Listed below are the band gaps of 14 crystals that contain indium. The values were calculated with GPAW 26.7.0 at the HSE06@PBE level. The crystal structures had been relaxed beforehand with PBEsol. Unlike the other quantities, the mean atomic mass is fixed by the chemical formula and requires no calculation.

| crystal | structure | band gap (eV) | mean atomic mass (u) |
|---|---|---|---|
| AgInTe2 | I-42d | 0.879 | 119 |
| NaSrIn3P4 | P-43m | 0.949 | 64 |
| InAuS3 | C2/c | 1.188 | 82 |
| Al3InSbAs3 | Cm | 1.551 | 68 |
| Al2InAs3 | P3m1 | 1.579 | 66 |
| Al2GaIn3P6 | P3m1 | 1.618 | 54 |
| Ga3InAsP3 | Cm | 1.787 | 61 |
| Al2GaIn3N6 | P31m | 1.862 | 46 |
| Li3InH8N4 | I-4 | 2.084 | 12 |
| Cs2LiInCl6 | P4/mmm | 2.283 | 60 |
| YGaInN3 | Cm | 2.772 | 53 |
| Al4InBN6 | Cm | 3.776 | 26 |
| Zn2Al2GaInO8 | C2/m | 4.216 | 36 |
| Al4GaIn3O12 | R3 | 4.380 | 36 |

Among the crystals listed, Al4GaIn3O12 exhibits the largest band gap, at 4.380 eV, while AgInTe2 exhibits the smallest, at 0.879 eV. A broad inverse correlation between mean atomic mass and band gap is observed, with a higher mean atomic mass mostly going together with a smaller band gap.

This tendency is not followed by Zn2Al2GaInO8 and Li3InH8N4. Although the mean atomic mass of Zn2Al2GaInO8 is higher (36 u against 12 u), its band gap of 4.216 eV is larger than the 2.084 eV of Li3InH8N4. A mean band gap of 2.712 eV is found for the 7 crystals that contain aluminium, and of 1.706 eV for the others.